Calculated values of longitudinal speed of sound and elastic constant C12 for 8 crystals that contain oxygen follow. Method: LDA, program: SIESTA 5.4.2.

```
crystal                    longitudinal speed of sound (km/s)  C12 (GPa)
CdSnO3 (R32)                                            5.689      173.7
CO2 (I-42d)                                            10.076      -14.6
CaAg2GeO4 (I-42m)                                       4.681      109.2
CsSbO3 (cubic perovskite)                               5.951       63.9
GaCuO2 (P6_3/mmc)                                       6.184       88.9
Li2TaNbO6 (R-3)                                         6.922       59.3
ZnCdO2 (P3m1)                                           5.066      113.0
BaSnSO6 (F-43m)                                         6.973       80.1
```

Of all entries, CdSnO3 reaches the highest elastic constant C12 (173.7 GPa), while CO2 has the lowest (-14.6 GPa). The longitudinal speed of sound and the elastic constant C12 tend to move in opposite directions across the table. Compare CdSnO3 with CaAg2GeO4: longitudinal speed of sound 5.689 km/s and 4.681 km/s, elastic constant C12 173.7 GPa and 109.2 GPa. Here the higher longitudinal speed of sound comes with the higher elastic constant C12.